### Computed distance to the site's neighbours, density of states near the Fermi level and change in volume per atom for scandium-doped crystals

Each row of the table is one of 10 scandium-doped crystals. The columns give the distance to the site's neighbours, density of states near the Fermi level and change in volume per atom. These are results of PBEsol calculations in the unnamed plane-wave code.

| crystal | crystal structure | defect | mean distance to neighbours (Å) | DOS within 0.4 eV of the Fermi level (states/eV per atom) | change in volume (%) |
|---|---|---|---|---|---|
| ZrTa2C3 | P-3m1 | Sc-doped, cell of 24 atoms | 2.3016 | 0.276 | -0.47 |
| NiSi2 | fluorite | Sc-doped, cell of 24 atoms | 2.5884 | 0.334 | 5.02 |
| AuSn | NiAs type | Sc-doped, cell of 32 atoms | 2.9055 | 0.387 | 0.82 |
| Hf2TiVSi4 | Pm | Sc-doped, cell of 32 atoms | 2.7026 | 0.435 | 1.62 |
| TiB | Pnma | Sc-doped, cell of 32 atoms | 2.4222 | 0.550 | 1.38 |
| Ti4As3 | I-43d | Sc-doped, cell of 28 atoms | 2.7663 | 0.752 | 1.12 |
| ThSi | Pnma | Sc-doped, cell of 32 atoms | 2.9911 | 0.762 | -1.34 |
| ZrHf5 | P-6m2 | Sc-doped, cell of 24 atoms | 3.1426 | 0.886 | 0.14 |
| YAlRu3Si | P-6m2 | Sc-doped, cell of 36 atoms | 3.2740 | 0.925 | -0.54 |
| Ti | P6/mmm | Sc-doped, cell of 36 atoms | 2.9777 | 1.120 | 0.87 |

The highest density of states near the Fermi level in the table belongs to Sc-doped Ti, at 1.120 states/eV per atom. The lowest belongs to Sc-doped ZrTa2C3, at 0.276 states/eV per atom. As a rule, a higher density of states near the Fermi level goes with a larger distance to the site's neighbours in this table. The tendency does not hold for Sc-doped TiB and Sc-doped AuSn. The density of states near the Fermi level of Sc-doped TiB is 0.550 states/eV per atom, that of Sc-doped AuSn is 0.387 states/eV per atom. The distance to the site's neighbours of Sc-doped TiB is 2.4222 Å, that of Sc-doped AuSn is 2.9055 Å, so it is smaller for Sc-doped TiB. Sc-doped Ti and Sc-doped ZrHf5 are another exception. Sc-doped Ti has the higher density of states near the Fermi level, with 1.120 states/eV per atom against 0.886 states/eV per atom. Yet its distance to the site's neighbours of 2.9777 Å is smaller than that of Sc-doped ZrHf5, which is 3.1426 Å.